The table below lists the defect formation energy and gap between filled and empty levels of 6 point defects in crystals that contain aluminium, all calculated with PBEsol in VASP 6.6.1.

| crystal | crystal structure | defect | defect formation energy (eV) | gap between filled and empty levels (eV) |
|---|---|---|---|---|
| Sc3AlN4 | P4/mmm | N vacancy (next to 6 Sc), cell of 31 atoms | 3.99 | 0.0 |
| AlInAs2 | P-4m2 | Al vacancy, −2.4% biaxial strain in the (001) plane, cell of 31 atoms | 3.55 | 0.0 |
| Al2SeS | – | Al vacancy (next to 1 Al and 3 S), sheet, cell of 35 atoms | 2.49 | 0.0 |
| GaAl3N4 | P3m1 | Ga-on-Al antisite (site 1 of 3), +3% biaxial strain in the (0001) plane, cell of 32 atoms | 1.74 | 2.8 |
| AlGa3Sb4 | Cm | Al-on-Ga antisite (site 4 of 4), cell of 32 atoms | 0.01 | 0.2 |
| AlGa5N6 | Cm | Al-on-Ga antisite (site 1 of 5), cell of 36 atoms | -1.74 | 2.1 |

Among the 3 crystals that contain gallium, the gap between filled and empty levels averages 1.7 eV, whereas the others give a mean of 0.0 eV. In general, a larger gap between filled and empty levels goes along with a lower defect formation energy in this set. This is not without exceptions. The Ga-on-Al antisite in GaAl3N4, whose gap between filled and empty levels of 2.8 eV is larger than that of the Al-on-Ga antisite in AlGa3Sb4 (0.2 eV), has a defect formation energy of 1.74 eV, which is higher than the 0.01 eV of the Al-on-Ga antisite in AlGa3Sb4.

Defect energies are for neutral defects, with the atoms added or removed exchanged with the pure elements.